**Values of formation energy and minimum optical phonon frequency calculated for crystals that contain germanium**

We calculated the formation energy and minimum optical phonon frequency of 9 crystals that contain germanium with r2SCAN in the unnamed plane-wave code and list the results below. Unlike the other columns, the mean atomic mass comes from the formula, not from the calculations.

| crystal | structure | mean atomic mass (u) | formation energy (eV/atom) | min. optical phonon at Γ (cm⁻¹) |
|---|---|---|---|---|
| SiGe2Pb3 | P3m1 | 132 | 0.29 | 29.5 |
| SiGe2C3 | P3m1 | 35 | 0.10 | 147.2 |
| SiGeO4 | F-43m | 27 | -2.30 | -125.2 |
| HfSi3Ge2N8 | Cc | 37 | -0.92 | 94.0 |
| ZrSi3Ge2N8 | Cc | 31 | -0.90 | 113.2 |
| SiGe2Sn3 | P3m1 | 88 | 0.07 | 44.4 |
| BaGe5 | P6/mmm | 83 | -0.12 | 39.3 |
| Si3Ge2SnN8 | Cc | 33 | -0.62 | 106.1 |
| Li2GeF6 | P321 | 22 | -2.96 | 81.2 |

Across the table, the minimum optical phonon frequency varies without evident dependence on the mean atomic mass. The 3 crystals that contain nitrogen have a mean minimum optical phonon frequency of 104.4 cm⁻¹, the others one of 36.1 cm⁻¹.

In the table of phonon frequencies, a negative value marks an imaginary frequency, which shows that the structure is not stable in this form.